Entries: 6 crystals of space group Pa-3. Columns: shear modulus, lattice parameter a and formation energy, as calculated with PET-MAD-S 1.6 in UPET.

| crystal | shear modulus (GPa) | a (Å) | formation energy (eV/atom) |
|---|---|---|---|
| HgSe2 | 10 | 6.79 | -0.0988 |
| WAs2 | 12 | 6.20 | 0.4620 |
| CdSe2 | 24 | 6.67 | -0.4694 |
| ZnSe2 | 34 | 6.30 | -0.4439 |
| PtP2 | 111 | 5.73 | -0.7924 |
| OsS2 | 135 | 5.64 | -0.5323 |

Crystals with a higher shear modulus mostly have a smaller lattice parameter a. CdSe2 and WAs2 run against this: CdSe2 has the higher shear modulus (24 GPa against 12 GPa), yet its lattice parameter a is larger, 6.67 Å against 6.20 Å. Averaged over the 3 crystals that contain selenium, the shear modulus is 23 GPa, against 86 GPa for the remaining ones. Of all entries, OsS2 has the highest shear modulus at 135 GPa, while HgSe2 has the lowest at 10 GPa.